We calculated the band gaps of 11 crystals of three elements with r2SCAN+rVV10, using VASP, and collect the values below. Before these calculations, all structures were relaxed with a different method, r2SCAN+D3(BJ). The mean atomic mass column is computed from the chemical formula alone.

```
crystal   structure  mean atomic mass (u)  band gap (eV)
GaB7N8         Imm2                 16.09           1.54
SiGeS4       I4_1/a                 38.16           1.45
Sn2SeS3        P3m1                 68.76           0.99
Sn4TeS7        P3m1                 68.91           1.04
Ta3NbS8         R3m                 74.35           0.00
Mo4Se7S          Pm                 80.72           0.92
InSbSe3        C2/m                 94.70           0.00
WSeS            R3m                 98.29           1.06
NbWSe4        P-3m1                 98.77           0.00
Pt2TeSe3      P-3m1                125.78           0.00
TaPtTe4        P2/m                147.74           0.00
```

The 6 crystals that contain sulfur have a mean band gap of 0.91 eV, the others one of 0.31 eV. In most pairs of crystals, the one with the larger band gap has the lower mean atomic mass. Compare WSeS and Ta3NbS8: the band gap is 1.06 eV for WSeS and 0.00 eV for Ta3NbS8, while the mean atomic mass is 98.29 u and 74.35 u. Against the tendency, the mean atomic mass of WSeS is higher.